The defect formation energy and density of states near the Fermi level given below were computed for 17 nitrogen vacancies at the PBE level, with VASP used for all runs.

| crystal | crystal structure | defect | defect formation energy (eV) | DOS within 0.4 eV of the Fermi level (states/eV per atom) |
|---|---|---|---|---|
| Hf3CN2 | I4/mmm | N vacancy, cell of 29 atoms | 3.4 | 0.2 |
| Zr2TiN3 | P-3m1 | N vacancy (next to 6 Zr), cell of 23 atoms | 3.2 | 0.4 |
| Hf5CN4 | R-3m | N vacancy (site 2 of 2), cell of 29 atoms | 3.2 | 0.3 |
| Ta3Nb2VN6 | P3 | N vacancy (next to 1 Nb, 3 Ta and 1 V), cell of 35 atoms | 3.0 | 0.2 |
| HfTi2N3 | P-3m1 | N vacancy (next to 3 Hf and 3 Ti), cell of 23 atoms | 3.0 | 0.4 |
| HfTaN2 | P-6m2 | N vacancy, cell of 35 atoms | 2.9 | 0.4 |
| Hf2TiCN2 | P-3m1 | N vacancy, cell of 23 atoms | 2.9 | 0.3 |
| HfTi3CN3 | R3m | N vacancy (site 3 of 3), cell of 31 atoms | 2.6 | 0.4 |
| TaMoN2 | P-3m1 | N vacancy (site 2 of 2), cell of 31 atoms | 2.4 | 0.4 |
| Ti4CN3 | Cmmm | N vacancy (site 1 of 2), cell of 31 atoms | 2.2 | 0.4 |
| Ti2NbN3 | Immm | N vacancy (site 2 of 2), cell of 29 atoms | 2.1 | 0.4 |
| TaMo2N3 | Pmm2 | N vacancy (site 3 of 4), cell of 23 atoms | 1.3 | 0.4 |
| TaWN2 | P3m1 | N vacancy (next to 3 Ta and 1 W), +0.8% biaxial strain in the (0001) plane, cell of 31 atoms | 1.3 | 0.5 |
| WMo3N4 | P-3m1 | N vacancy (next to 6 Mo), cell of 31 atoms | 1.1 | 0.4 |
| TaN | P-62m | N vacancy, cell of 35 atoms | 0.9 | 0.2 |
| WMoN2 | P3m1 | N vacancy (site 4 of 4), −2% biaxial strain in the (0001) plane, cell of 31 atoms | 0.9 | 0.4 |
| ZrN | NiAs type | N vacancy, cell of 35 atoms | −0.2 | 0.3 |

The highest defect formation energy in the table is found for the N vacancy in Hf3CN2 (3.4 eV), and the lowest defect formation energy for the N vacancy in ZrN (−0.2 eV). In this set of crystals, density of states near the Fermi level and defect formation energy do not appear to be related in any clear way. A mean defect formation energy of 3.0 eV is obtained for the 6 crystals that contain hafnium, compared with 1.7 eV for the others.

The energies given are for neutral defects, where atoms are exchanged with the pure elements.